### Defect formation energy, maximum shift of a host atom and outward shift of the neighbours of point defects in crystals that contain zinc, calculated values

Here are the calculated defect formation energy, maximum shift of a host atom and outward shift of the neighbours for 12 point defects in crystals that contain zinc, obtained with PET-OMAD-S in UPET 0.3.1.

```
crystal      crystal structure                                                                        defect  defect formation energy (eV)  max. shift of a host atom (Å)  mean outward shift of neighbours (Å)
ZnNiCu2                 P4/mmm  Cu-on-Zn antisite, −1.6% biaxial strain in the (001) plane, cell of 32 atoms                           0.6                          0.017                                   0.0
ZnAu                 CsCl type                                           Zn-on-Au antisite, cell of 32 atoms                          -0.1                          0.061                                   0.0
MgZnCdTe3                 P3m1                             Zn-on-Mg antisite (site 2 of 2), cell of 48 atoms                           0.9                          0.113                                  -0.1
Mg3ZnN                   Pm-3m                                            N-on-Zn antisite, cell of 40 atoms                          -0.4                          0.116                                   0.0
HfZn2              cubic Laves                                                  Hf vacancy, cell of 23 atoms                           1.3                          0.150                                   0.0
Zn3CdHg3Te7                R3m                             Hg-on-Zn antisite (site 1 of 3), cell of 42 atoms                           0.5                          0.156                                   0.1
MgZnCd2TeS3                 Pm                                           Cd-on-Zn antisite, cell of 32 atoms                           0.4                          0.180                                   0.2
KZnBi                   P4/nmm                                           Bi-on-Zn antisite, cell of 24 atoms                           0.6                          0.210                                   0.2
ZnTe                    P6_3mc                                    Zn vacancy (site 1 of 3), cell of 35 atoms                           1.3                          0.244                                  -0.2
ZnAl3C3                    R3m                                                  Zn vacancy, cell of 27 atoms                           2.9                          0.540                                   0.2
Zn6Se5S                   P3m1                                    Se vacancy (site 2 of 5), cell of 35 atoms                           3.5                          0.706                                  -0.4
ZnCd5Se3S3                P3m1                                     S vacancy (site 1 of 3), cell of 47 atoms                           2.7                          0.752                                  -0.2
```

- The maximum shift of a host atom ranges from 0.017 Å for the Cu-on-Zn antisite in ZnNiCu2 to 0.752 Å for the S vacancy in ZnCd5Se3S3.
- As a tendency, a larger maximum shift of a host atom goes with a higher defect formation energy.
- The Cd-on-Zn antisite in MgZnCd2TeS3 and the Zn-on-Mg antisite in MgZnCdTe3 go against this. The maximum shift of a host atom of the Cd-on-Zn antisite in MgZnCd2TeS3 is larger (0.180 Å against 0.113 Å), but its defect formation energy is lower (0.4 eV against 0.9 eV).
- Averaged over the 3 crystals that contain sulfur, the maximum shift of a host atom is 0.546 Å, against 0.179 Å for the rest.

Defect energies are for neutral defects, with atoms exchanged with the pure elements.